### Formation energy and volume per atom of crystals that contain selenium, calculated values

I computed the formation energy and volume per atom for 9 crystals that contain selenium with LDA, using CP2K, and collect the results in the following table. I did not calculate the mean atomic mass. It is fixed by the chemical formula alone.

```
crystal,structure,mean atomic mass (u),formation energy (eV/atom),volume per atom (Å³)
Ti2SeS,Pmc2_1,51.7,-1.474,15.43
Zn3SeS2,P2/m,56.5,-0.574,16.82
Mg5Zn2Se7,Immm,57.5,-0.970,19.53
Zn4Se3S,Cm,66.3,-0.738,21.02
Zn3CdSe8,R-3,78.4,-0.332,20.73
SbAs3Te3Se3,Pm,96.6,-0.062,25.41
MgZnHg6Se2S6,Cm,102.7,-0.450,24.45
GeSb2Te3Se,Cm,111.1,-0.108,28.42
Hg3SeS2,I-4m2,124.1,-0.247,25.87
```

In most cases, the crystal with the larger volume per atom also has the higher mean atomic mass. Not every pair follows this. For Zn4Se3S the volume per atom is 21.02 Å³ and for Zn3CdSe8 it is 20.73 Å³, so Zn4Se3S has the larger volume per atom, yet the mean atomic mass of Zn4Se3S, 66.3 u, is lower than that of Zn3CdSe8, 78.4 u.